The gap between filled and empty levels and outward shift of the neighbours reported here for 15 point defects in crystals that contain magnesium are calculated values. They were obtained with VASP, using PBE.

| crystal | crystal structure | defect | gap between filled and empty levels (eV) | mean outward shift of neighbours (Å) |
|---|---|---|---|---|
| Mg3Zn2CdO6 | P3m1 | Mg vacancy (site 1 of 3), cell of 35 atoms | 0.0 | 0.284 |
| MgHf2ZnO6 | R3 | Hf vacancy (site 1 of 2), cell of 39 atoms | 0.0 | 0.238 |
| Mg3TeSeS | P3m1 | Mg vacancy (next to 1 Se and 3 Te), cell of 53 atoms | 0.0 | -0.265 |
| MgZn5O6 | Cm | O vacancy (site 3 of 6), cell of 35 atoms | 1.8 | -0.187 |
| MgZnCd2O4 | Pm | Zn-on-Cd antisite (site 2 of 2), cell of 32 atoms | 0.6 | -0.185 |
| Mg2SiO4 | spinel | Si vacancy, cell of 27 atoms | 2.7 | 0.677 |
| Mg2Zr3O8 | P6_3mc | Zr vacancy, cell of 25 atoms | 0.2 | 0.200 |
| Mg4ZnSe5 | I4/m | Zn-on-Mg antisite, cell of 30 atoms | 0.8 | -0.033 |
| BaSrMgWO6 | F-43m | Sr vacancy, cell of 39 atoms | 0.0 | 0.095 |
| Mg2Zn3CdS6 | P3m1 | S vacancy (site 2 of 6), cell of 35 atoms | 1.8 | -0.308 |
| Mg5ZnO6 | P2/m | Mg vacancy (site 2 of 3), cell of 23 atoms | 0.0 | 0.111 |
| MgCd3SeS3 | R3m | Se-on-S antisite (next to 1 Cd and 3 Mg), cell of 32 atoms | 1.0 | 0.083 |
| Mg2ZnCdO4 | P4mm | Mg-on-Cd antisite, cell of 32 atoms | 0.4 | -0.119 |
| SrMg2Sb2 | P-3m1 | Sr-on-Mg antisite, cell of 30 atoms | 1.0 | 0.198 |
| MgPb3Se4 | R-3m | Pb vacancy (site 2 of 2), cell of 31 atoms | 0.0 | 0.040 |

The outward shift of the neighbours ranges from -0.308 Å for the S vacancy in Mg2Zn3CdS6 to 0.677 Å for the Si vacancy in Mg2SiO4. For the crystals in the table, the gap between filled and empty levels gives no clear indication of the outward shift of the neighbours. When the crystals are divided according to whether they contain sulfur, the mean outward shift of the neighbours is -0.163 Å for the 3 that do and 0.110 Å for those that do not.